# Computed transverse speed of sound and Young's modulus for a set of crystals of three elements

The following table gives calculated values for the transverse speed of sound and Young's modulus of 10 crystals of three elements. The calculations were carried out in the unnamed code with r2SCAN. Only the mean atomic mass is not a calculated quantity here, as it follows from the formula.

```
crystal              mean atomic mass (u)  transverse speed of sound (km/s)  Young's modulus (GPa)
ScNbO4 (P2/c)                       33.64                              3.80                    184
GaInN2 (P3m1)                       53.14                              3.37                    194
Sc5GaN6 (P-6m2)                     31.55                              4.29                    194
GaInO3 (R32)                        46.51                              3.42                    215
CdRe3Ge2 (P6/mmm)                  136.05                              2.62                    226
Co3Ni2Pt (I4_1/amd)                 81.54                              3.04                    279
HfGeO4 (I4_1md)                     52.52                              3.69                    280
AlGa3O6 (R3)                        33.21                              4.43                    299
AlGaO3 (R3c)                        28.94                              4.99                    337
Ti2Co3Ir3 (R-3m)                   106.15                              3.34                    385
```

Knowing the mean atomic mass of a crystal in this table does not allow a reliable guess at its Young's modulus. For GaInN2 the mean atomic mass is 53.14 u and for HfGeO4 it is 52.52 u, almost the same value. The Young's modulus, on the other hand, is 194 GPa for GaInN2 and 280 GPa for HfGeO4.